Outward shift of the neighbours, density of states near the Fermi level and maximum shift of a host atom computed for a set of point defects in crystals that contain ruthenium

We calculated outward shift of the neighbours, density of states near the Fermi level and maximum shift of a host atom for 11 point defects in crystals that contain ruthenium. All values come from PBEsol calculations carried out in VASP.

| crystal | crystal structure | defect | mean outward shift of neighbours (Å) | DOS within 0.4 eV of the Fermi level (states/eV per atom) | max. shift of a host atom (Å) |
|---|---|---|---|---|---|
| ZrRuP | P-62m | P vacancy (next to 6 Ru and 3 Zr), cell of 26 atoms | -0.04 | 0.5 | 0.4 |
| TiNbRu2O8 | Cmm2 | Ru vacancy (site 2 of 2), cell of 23 atoms | 0.11 | 0.5 | 0.3 |
| ScRuB | P-62m | Ru vacancy, cell of 26 atoms | 0.02 | 0.6 | 0.3 |
| Ni3PdRu4Si4 | Pm | Si vacancy (next to 6 Ni, 1 Pd and 2 Ru), cell of 23 atoms | -0.03 | 0.9 | 0.2 |
| Al4Co2PtRu | Cmmm | Al-on-Pt antisite, −1.5% biaxial strain in the (001) plane, cell of 32 atoms | 0.01 | 0.4 | 0.1 |
| Al6CuRu5 | Cmmm | Ru vacancy (site 1 of 3), cell of 23 atoms | -0.01 | 0.5 | 0.1 |
| TiRu | CsCl type | Ru vacancy, cell of 31 atoms | -0.06 | 0.4 | 0.1 |
| Al4CoNiRu2 | R-3m | Co-on-Al antisite (8-fold site), cell of 32 atoms | -0.01 | 0.4 | 0.0 |
| PtRu2 | R32 | Ru-on-Pt antisite, cell of 24 atoms | -0.02 | 1.1 | 0.0 |
| PtRu3 | Cu3Au type | Ru-on-Pt antisite, cell of 32 atoms | -0.02 | 1.0 | 0.0 |
| RuRe | R-3m | Ru-on-Re antisite, cell of 32 atoms | -0.01 | 1.0 | 0.0 |

In outward shift of the neighbours, the table spans from the Ru vacancy in TiRu, at -0.06 Å, up to the Ru vacancy in TiNbRu2O8, at 0.11 Å. No clear connection between outward shift of the neighbours and density of states near the Fermi level can be seen among these crystals.